# The volume per atom, effective electron mass and Young's modulus of crystals that contain silver

For 9 crystals that contain silver, the table gives the volume per atom, effective electron mass and Young's modulus as calculated with PBEsol in the unnamed code.

| crystal | structure | volume per atom (Å³) | electron mass (mₑ) | Young's modulus (GPa) |
|---|---|---|---|---|
| TiZnCuAgS4 | I-4 | 19.614 | 1.3 | 45.67 |
| AlGaAg2O4 | P-3m1 | 11.431 | 0.6 | 150.75 |
| KAgO | I4/mmm | 21.570 | 0.5 | 36.97 |
| LiAgB2S4 | I-4 | 15.123 | 0.5 | 97.74 |
| Na2Al3AgO6 | C2/m | 9.883 | 0.4 | 182.04 |
| Na2Ag3Cl5 | C2/m | 20.831 | 0.3 | 30.70 |
| Ca2AlAgS4 | I-42m | 25.175 | 0.3 | 14.40 |
| InAg2BS4 | I-4 | 19.587 | 0.2 | 54.99 |
| AgSbS2 | R3m | 22.822 | 0.2 | 43.09 |

No crystal in the table exceeds the volume per atom of Ca2AlAgS4 (25.175 Å³), and none falls below that of Na2Al3AgO6 (9.883 Å³). Crystals with a larger volume per atom tend to have a lower Young's modulus. A counterexample is AgSbS2, whose volume per atom of 22.822 Å³ is larger than the 20.831 Å³ of Na2Ag3Cl5, while its Young's modulus, 43.09 GPa, is higher than the 30.70 GPa found for Na2Ag3Cl5. The 3 crystals that contain oxygen have a mean volume per atom of 14.295 Å³, the others one of 20.525 Å³.